# The surface energy and mean nearest-neighbour distance of films that contain cadmium

Collected here are the surface energy and mean nearest-neighbour distance of 7 films that contain cadmium, as obtained from bond-order calculations in LAMMPS.

```
crystal        crystal structure    film  surface energy (J/m²)  mean nearest-neighbour distance (Å)
ZnCd2Te3(010)               Imm2   6.7 Å                  0.592                                 2.68
CdTe(110)            zinc blende   6.9 Å                  0.572                                 2.80
Cd3Te2Se(010)               Imm2  13.5 Å                  0.594                                 2.68
Cd2TeSe(100)              Pmn2_1   8.9 Å                  0.643                                 2.65
CdSe(110)            zinc blende  10.8 Å                  0.748                                 2.61
ZnCdTe2(110)               I-42d   8.9 Å                  0.649                                 2.65
ZnCd4Te5(100)               Imm2   9.2 Å                  0.599                                 2.72
```

- Among these crystals, the largest mean nearest-neighbour distance belongs to CdTe(110) (2.80 Å) and the smallest mean nearest-neighbour distance to CdSe(110) (2.61 Å).
- Where the surface energy is higher, the mean nearest-neighbour distance is mostly smaller.
- For ZnCd4Te5(100) and ZnCd2Te3(010) the tendency does not hold. With 0.599 J/m², the surface energy of ZnCd4Te5(100) is higher than the 0.592 J/m² of ZnCd2Te3(010), yet its mean nearest-neighbour distance, 2.72 Å, is larger than 2.68 Å.